## Calculated product of resistivity and mean free path, Drude plasma energy and density of states near the Fermi level for crystals of the CsCl type

The table listed the product of resistivity and mean free path, Drude plasma energy and density of states near the Fermi level of 14 crystals of the CsCl type, calculated with PBE in FLEUR. Structural relaxation had been carried out earlier with a different method, PBEsol. Unlike the other columns, the mean atomic mass was derived from the formula rather than calculated.

```
crystal  resistivity × mean free path (×10⁻¹⁶ Ω m²)  mean atomic mass (u)  Drude plasma energy (eV)  DOS within 0.2 eV of the Fermi level (states/eV per atom)
AuIr                                            4.9                194.59                      7.38                                                       1.56
ReW                                             4.9                185.03                      8.67                                                       0.85
VRu                                             5.0                 76.01                      6.07                                                       1.52
NbMo                                            6.2                 94.43                      8.50                                                       0.58
TaMo                                            6.6                138.45                      8.18                                                       0.58
ZnCu                                            7.0                 64.46                      9.76                                                       0.24
WMo                                             7.1                139.90                      7.60                                                       0.53
ScPt                                            7.2                120.02                      7.31                                                       0.61
AlNi                                            7.3                 42.84                      7.23                                                       0.42
OsSi                                           15.2                109.16                      6.27                                                       0.14
ZrRu                                           15.7                 96.15                      4.96                                                       0.30
CaPd                                           16.3                 73.25                      4.75                                                       0.39
RuSi                                           17.2                 64.58                      5.72                                                       0.12
HfOs                                           22.3                184.36                      4.53                                                       0.18
```

Crystals with a higher density of states near the Fermi level tended to have a smaller product of resistivity and mean free path. An exception was AlNi: its density of states near the Fermi level of 0.42 states/eV per atom was higher than the 0.24 states/eV per atom of ZnCu, yet its product of resistivity and mean free path, 7.3 ×10⁻¹⁶ Ω m², was larger than that of ZnCu, 7.0 ×10⁻¹⁶ Ω m². AuIr showed the highest density of states near the Fermi level in the table (1.56 states/eV per atom), while the lowest density of states near the Fermi level, 0.12 states/eV per atom, was found for RuSi.